The table lists formation energy, density, mean nearest-neighbour distance and band gap for 14 crystals that contain oxygen. All values were calculated with PBE in the unnamed code.

| crystal | formation energy (eV/atom) | density (g/cm³) | mean nearest-neighbour distance (Å) | band gap (eV) |
|---|---|---|---|---|
| InAgO (Cmme) | −0.3010 | 6.36 | 2.1651 | 0.0 |
| NaNbH3O (P-1) | −0.5910 | 3.13 | 1.9616 | 0.0 |
| MgZnCd2SO3 (Pm) | −1.2376 | 4.79 | 2.1137 | 0.0 |
| ZnCdSn2O6 (R3) | −1.4341 | 6.69 | 2.0823 | 1.1 |
| LaAgSO (I-4m2) | −1.5160 | 5.95 | 2.5743 | 0.3 |
| Ba2ZnCdSe2O2 (Pm) | −1.5808 | 5.53 | 2.3597 | 0.5 |
| Ca3Cu2HgO6 (P2/m) | −1.6078 | 5.72 | 2.0733 | 0.0 |
| MgZn2O3 (Imm2) | −1.8141 | 4.58 | 1.9903 | 1.4 |
| NbV2O6 (P-3m1) | −2.1934 | 5.59 | 2.0304 | 0.0 |
| LiHf2BiO6 (P4/mmm) | −2.4655 | 8.01 | 2.2115 | 1.9 |
| NaCa2V3O10 (P4/mmm) | −2.4692 | 3.52 | 1.9569 | 0.2 |
| SiO2 (P4_2/mnm) | −2.5878 | 4.13 | 1.7739 | 5.0 |
| Ba4Zr2HfPbO12 (I4/mmm) | −2.8909 | 7.10 | 2.2780 | 2.3 |
| Ba2HfNbO6 (P4/mmm) | −3.0621 | 7.38 | 2.2429 | 0.0 |

The mean nearest-neighbour distance follows the density in most cases. A higher density tends to mean a larger mean nearest-neighbour distance. ZnCdSn2O6 goes against this: its density is higher than that of Ba2ZnCdSe2O2 (6.69 g/cm³ against 5.53 g/cm³), yet its mean nearest-neighbour distance is smaller (2.0823 Å against 2.3597 Å). LiHf2BiO6 and LaAgSO do not follow the trend either. The density of LiHf2BiO6 (8.01 g/cm³) is higher than that of LaAgSO (5.95 g/cm³), but the mean nearest-neighbour distance of LiHf2BiO6 (2.2115 Å) is smaller than the mean nearest-neighbour distance of LaAgSO (2.5743 Å). Mean nearest-neighbour distance ranges from 1.7739 Å for SiO2 to 2.5743 Å for LaAgSO. Band gaps here are from PBE, which usually underestimates them.